**Point defects in crystals that contain selenium, calculated outward shift of the neighbours and defect formation energy**

Below are the outward shift of the neighbours and defect formation energy of 10 point defects in crystals that contain selenium. The values come from r2SCAN+rVV10 calculations done in VASP, not from measurement.

| crystal | crystal structure | defect | mean outward shift of neighbours (Å) | defect formation energy (eV) |
|---|---|---|---|---|
| TiMo3Te6Se2 | P3m1 | Se vacancy (next to 3 Mo), cell of 35 atoms | 0.34 | 3.362 |
| PtSnSe2S2 | Pm | S vacancy (next to 1 Pt and 2 Sn), cell of 23 atoms | 0.10 | 2.089 |
| PtTeSe | P3m1 | Te vacancy, cell of 26 atoms | 0.03 | 2.281 |
| W3MoTe4Se4 | Pm | Mo-on-W antisite (next to 2 Se, 4 Te and 2 W), cell of 24 atoms | 0.00 | -0.515 |
| W2Mo2Te5Se3 | P3m1 | Te vacancy (site 1 of 5), cell of 35 atoms | -0.01 | 2.762 |
| Pt3Te2Se2S2 | P3m1 | Se vacancy (site 2 of 2), cell of 35 atoms | -0.02 | 2.069 |
| VMo3Te7Se | P3m1 | Mo vacancy (site 2 of 3), cell of 35 atoms | -0.06 | 3.788 |
| MoSeS | P-6m2 | Mo-on-Se antisite, cell of 24 atoms | -0.06 | 4.754 |
| Mo4TeSe5S2 | P3m1 | Mo-on-Se antisite (site 3 of 5), cell of 36 atoms | -0.10 | 4.707 |
| WMoSe4 | C2/m | W-on-Se antisite (site 4 of 4), cell of 24 atoms | -0.14 | 6.221 |

As a rule, the outward shift of the neighbours tends to be smaller where the defect formation energy is higher. An example that does not fit is the Se vacancy in TiMo3Te6Se2, whose defect formation energy (3.362 eV) is higher than that of the Se vacancy in Pt3Te2Se2S2 (2.069 eV), although its outward shift of the neighbours (0.34 Å) is larger than that of the Se vacancy in Pt3Te2Se2S2 (-0.02 Å).

Keep in mind that these are neutral defects, and that their energies assume atoms are exchanged with the pure elements.